**Cadmium-doped crystals, substitution energy and density of states near the Fermi level**

I calculated the substitution energy and density of states near the Fermi level of 14 cadmium-doped crystals with PBEsol in Quantum ESPRESSO 7.5, and the table below lists the results.

```
crystal    crystal structure                                                               defect  substitution energy (eV)  DOS within 0.4 eV of the Fermi level (states/eV per atom)
AlRu               CsCl type                                           Cd-doped, cell of 32 atoms                     2.889                                                       0.77
Mg2WB6                P6/mmm                                           Cd-doped, cell of 36 atoms                     2.196                                                       0.23
Al4CuIr                 I422                                           Cd-doped, cell of 24 atoms                     0.909                                                       0.41
Al3Cu                  P-3m1                                           Cd-doped, cell of 36 atoms                     0.570                                                       0.33
NaIn2TlC2              P-6m2                                           Cd-doped, cell of 24 atoms                     0.558                                                       0.29
MgAl2Cu                 Cmcm                                           Cd-doped, cell of 32 atoms                     0.448                                                       0.28
In4CuAg                 I422                                           Cd-doped, cell of 24 atoms                     0.433                                                       0.37
MgCu2                   R-3m  Cd-doped, −1.5% biaxial strain in the (111) plane, cell of 24 atoms                     0.267                                                       0.38
LaTl3             Cu3Au type                                           Cd-doped, cell of 32 atoms                     0.240                                                       0.44
LaMgNi4                F-43m                                           Cd-doped, cell of 24 atoms                     0.203                                                       0.87
PdSb               NiAs type                                           Cd-doped, cell of 32 atoms                     0.177                                                       0.46
LaAl2Ge2               P-3m1                                           Cd-doped, cell of 30 atoms                     0.163                                                       0.35
In                       fcc                                           Cd-doped, cell of 27 atoms                     0.149                                                       0.45
InAuTe2                 P3m1                                           Cd-doped, cell of 36 atoms                    -0.538                                                       0.19
```

The highest density of states near the Fermi level here belongs to Cd-doped LaMgNi4, at 0.87 states/eV per atom. At the other end is Cd-doped InAuTe2, with 0.19 states/eV per atom. I see no clear relation between the substitution energy and the density of states near the Fermi level in this table. Mean density of states near the Fermi level: 0.55 states/eV per atom over the 3 crystals that contain lanthanum, 0.38 states/eV per atom over the rest.